## Crystals that contain arsenic: Young's modulus, longitudinal speed of sound, mean nearest-neighbour distance and transverse speed of sound from calculations

Each row is one of 9 crystals that contain arsenic, and the columns give the Young's modulus, longitudinal speed of sound, mean nearest-neighbour distance and transverse speed of sound. The numbers are calculated, using r2SCAN as implemented in VASP.

```json
[
  {"crystal": "Al4As3P", "structure": "P-43m", "Young's modulus (GPa)": 118, "longitudinal speed of sound (km/s)": 6.48, "mean nearest-neighbour distance (Å)": 2.4145, "transverse speed of sound (km/s)": 3.716},
  {"crystal": "CoAs", "structure": "Pnma", "Young's modulus (GPa)": 232, "longitudinal speed of sound (km/s)": 5.86, "mean nearest-neighbour distance (Å)": 2.2809, "transverse speed of sound (km/s)": 3.272},
  {"crystal": "ThAs", "structure": "CsCl type", "Young's modulus (GPa)": 96, "longitudinal speed of sound (km/s)": 3.78, "mean nearest-neighbour distance (Å)": 3.1618, "transverse speed of sound (km/s)": 1.852},
  {"crystal": "Al3GaSbAs2P", "structure": "Pm", "Young's modulus (GPa)": 109, "longitudinal speed of sound (km/s)": 5.72, "mean nearest-neighbour distance (Å)": 2.4416, "transverse speed of sound (km/s)": 3.307},
  {"crystal": "In2AgAsTe2", "structure": "I-4m2", "Young's modulus (GPa)": 46, "longitudinal speed of sound (km/s)": 3.47, "mean nearest-neighbour distance (Å)": 2.7221, "transverse speed of sound (km/s)": 1.730},
  {"crystal": "AlGa4As5", "structure": "I-4", "Young's modulus (GPa)": 116, "longitudinal speed of sound (km/s)": 5.24, "mean nearest-neighbour distance (Å)": 2.4541, "transverse speed of sound (km/s)": 3.081},
  {"crystal": "K4CdAs2", "structure": "R-3m", "Young's modulus (GPa)": 20, "longitudinal speed of sound (km/s)": 3.22, "mean nearest-neighbour distance (Å)": 2.9953, "transverse speed of sound (km/s)": 1.746},
  {"crystal": "Al3SbAsP", "structure": "P3m1", "Young's modulus (GPa)": 104, "longitudinal speed of sound (km/s)": 5.97, "mean nearest-neighbour distance (Å)": 2.4544, "transverse speed of sound (km/s)": 3.426},
  {"crystal": "Ga3AsP2", "structure": "Imm2", "Young's modulus (GPa)": 133, "longitudinal speed of sound (km/s)": 5.85, "mean nearest-neighbour distance (Å)": 2.3721, "transverse speed of sound (km/s)": 3.438}
]
```

The mean nearest-neighbour distance is largest for ThAs (3.1618 Å) and smallest for CoAs (2.2809 Å). If you sort by Young's modulus, the mean nearest-neighbour distance tends to drop as you go along. It is a tendency, not a strict rule. One pair that breaks the pattern is ThAs and In2AgAsTe2. The Young's modulus of ThAs is 96 GPa and that of In2AgAsTe2 is 46 GPa, yet the mean nearest-neighbour distance of ThAs, 3.1618 Å, is larger than the 2.7221 Å of In2AgAsTe2.